Here we list 13 films with (001) faces together with their ionisation energy, minimum direct gap and electron affinity. The values are results of AM05 calculations that we run in SIESTA 5.4.2.

```
crystal       crystal structure                     film  ionisation energy (eV)  minimum direct gap (eV)  electron affinity (eV)
Ta2ZnO6(001)           P4_2/mnm                    9.2 Å                     7.6                     2.89                    4.71
Sn(001)                 diamond         11.6 Å, H-capped                     4.7                     0.44                    4.22
YNbO4(001)                 P2/c                    7.9 Å                     6.9                     3.57                    3.47
Si(001)                 diamond          4.1 Å, H-capped                     5.5                     2.42                    3.41
ZnP2(001)                     –   14 Å, P at the surface                     4.8                     1.91                    3.19
RbReO4(001)              I4_1/a                   13.0 Å                     7.3                     4.20                    3.11
Zn3AsP5(001)                  –  14 Å, As at the surface                     4.5                     1.83                    3.04
Zn3SbP5(001)                  –  14 Å, Sb at the surface                     4.1                     1.80                    2.78
MgS(001)              rock salt                    7.8 Å                     5.4                     3.20                    2.72
AgAsO2(001)                  C2                    6.3 Å                     5.0                     2.46                    2.68
PbF2(001)                  Pnma                    7.8 Å                     6.4                     4.59                    2.00
NaBr(001)             rock salt                   11.9 Å                     6.2                     4.47                    1.72
ZrHfO4(001)                P2_1                   10.5 Å                     3.5                     2.78                    0.72
```

The table places PbF2(001) at one end of the minimum direct gap range, with 4.59 eV, and Sn(001) at the other, with 0.44 eV. Most crystals that have a larger minimum direct gap also show a higher ionisation energy. Compare NaBr(001) with Ta2ZnO6(001): NaBr(001) has the larger minimum direct gap, 4.47 eV against 2.89 eV, while its ionisation energy of 6.2 eV is lower than the 7.6 eV of Ta2ZnO6(001). The 3 crystals that contain phosphorus have a mean minimum direct gap of 1.85 eV, the others one of 3.10 eV.